The table lists the density of states near the Fermi level and net spin moment per atom of 6 films that contain niobium, calculated with PBEsol in VASP. Structural relaxation had been carried out beforehand with PBE, and those structures were used without change.

```
crystal         crystal structure                     film  DOS within 0.2 eV of the Fermi level (states/eV per atom)  net moment per atom (μB)
Nb3Fe2(110)                     –  12 Å, Fe at the surface                                                       1.46                       0.9
NbMnAs2(10-10)              P-3m1                   12.4 Å                                                       0.73                       0.8
Nb2Co3Ir3(111)                  –   9 Å, Co at the surface                                                       1.13                       0.4
TiNb(110)                       –   9 Å, Ti at the surface                                                       1.81                       0.4
Nb3V2Cr(010)                    –  14 Å, Cr at the surface                                                       1.42                       0.1
TiNb3Mn2(0001)                  –  11 Å, Ti at the surface                                                       1.22                       0.0
```

The data gave no indication that the net spin moment per atom and the density of states near the Fermi level were related. The net spin moment per atom was largest for Nb3Fe2(110) (0.9 μB) and smallest for TiNb3Mn2(0001) (0.0 μB).